**Point defects in crystals that contain aluminium and their calculated maximum shift of a host atom, outward shift of the neighbours and defect formation energy**

For 8 point defects in crystals that contain aluminium, we calculated the maximum shift of a host atom, outward shift of the neighbours and defect formation energy with PET-OMat-S, using UPET 0.3.1. The results are collected in the table below.

| crystal | crystal structure | defect | max. shift of a host atom (Å) | mean outward shift of neighbours (Å) | defect formation energy (eV) |
|---|---|---|---|---|---|
| AlInSbAs | Pmm2 | In vacancy, cell of 31 atoms | 0.6 | -0.374 | 2.3 |
| Cr4AlCuS8 | F-43m | S vacancy (next to 1 Al and 3 Cr), cell of 27 atoms | 0.4 | -0.096 | 3.4 |
| NbAlCo2 | Heusler | Nb vacancy, cell of 31 atoms | 0.1 | 0.023 | 2.5 |
| AlIn2Sb2As | P3m1 | In vacancy (next to 1 As and 3 Sb), +2% biaxial strain in the (0001) plane, cell of 23 atoms | 0.4 | -0.375 | 2.3 |
| YAl2N3 | P-3m1 | Al-on-Y antisite, cell of 24 atoms | 0.1 | -0.136 | 0.7 |
| Al3SbAs2 | I-4m2 | As-on-Sb antisite, cell of 30 atoms | 0.1 | -0.143 | -0.8 |
| Al4Ga3As7 | R3m | Al-on-Ga antisite (site 1 of 3), cell of 42 atoms | 0.0 | -0.009 | -0.3 |
| Al3Ga2Sb2As3 | R3m | Al-on-Sb antisite (next to 3 Al and 1 Ga), cell of 30 atoms | 0.1 | -0.091 | 1.8 |

The values of the outward shift of the neighbours span a range between the In vacancy in AlIn2Sb2As, at -0.375 Å, and the Nb vacancy in NbAlCo2, at 0.023 Å. As a rule, though not without exceptions, the crystals with the larger maximum shifts of a host atom show the smaller outward shifts of the neighbours. An example that departs from the trend is the S vacancy in Cr4AlCuS8. Its maximum shift of a host atom of 0.4 Å lies above the 0.1 Å of the As-on-Sb antisite in Al3SbAs2, yet its outward shift of the neighbours is larger: -0.096 Å against -0.143 Å. Averaged over the 4 crystals that contain antimony, the outward shift of the neighbours is -0.246 Å. For the remaining crystals, the average is -0.054 Å.